Calculated values of the distance to the site's neighbours, substitution energy and change in volume per atom for 12 point defects in crystals that contain tin are summarized below. The calculations used r2SCAN+D3(BJ) as implemented in VASP.

```
crystal     crystal structure                      defect  mean distance to neighbours (Å)  substitution energy (eV)  change in volume (%)
Sn3Se4S2                P-3m1   I-doped, cell of 36 atoms                            3.039                     0.112                   1.9
PtSnSe2S2                  Pm  Bi-doped, cell of 24 atoms                            2.912                     1.469                   1.4
GeSnSe3S                 P3m1  Bi-doped, cell of 24 atoms                            2.854                     0.527                   4.3
TaSn2Se4S2               P3m1  Cl-doped, cell of 36 atoms                            2.804                    −0.764                   1.2
SnSe2               CdI2 type  Lu-doped, cell of 27 atoms                            2.788                    −2.709                  −0.9
HfSn2SeS5                P3m1  Cl-doped, cell of 36 atoms                            2.737                    −0.547                   0.0
PtSnS4                  P-3m1   I-doped, cell of 24 atoms                            2.733                     1.115                   4.6
Sn2SeS3                  P3m1  As-doped, cell of 24 atoms                            2.708                     1.780                  −0.1
Sn2Se3S                  P2/m   P-doped, cell of 24 atoms                            2.590                     2.182                  −0.6
VSnSe2S2                P-3m1  In-doped, cell of 24 atoms                            2.574                     0.306                  −2.8
SnO                    P4/nmm  In-doped, cell of 32 atoms                            2.324                     0.100                  −1.6
SnC7                    P-43m  Al-doped, cell of 32 atoms                            1.817                    −4.539                  −3.5
```

In general, the change in volume per atom is larger where the distance to the site's neighbours is larger, with some exceptions. Bi-doped PtSnSe2S2 runs against this trend. Its distance to the site's neighbours is larger than that of I-doped PtSnS4 (2.912 Å against 2.733 Å), yet its change in volume per atom is smaller (1.4 % against 4.6 %). A similar distance to the site's neighbours does not imply a similar change in volume per atom, as I-doped PtSnS4 and As-doped Sn2SeS3 show: 2.733 Å and 2.708 Å in distance to the site's neighbours, but 4.6 % and −0.1 % in change in volume per atom.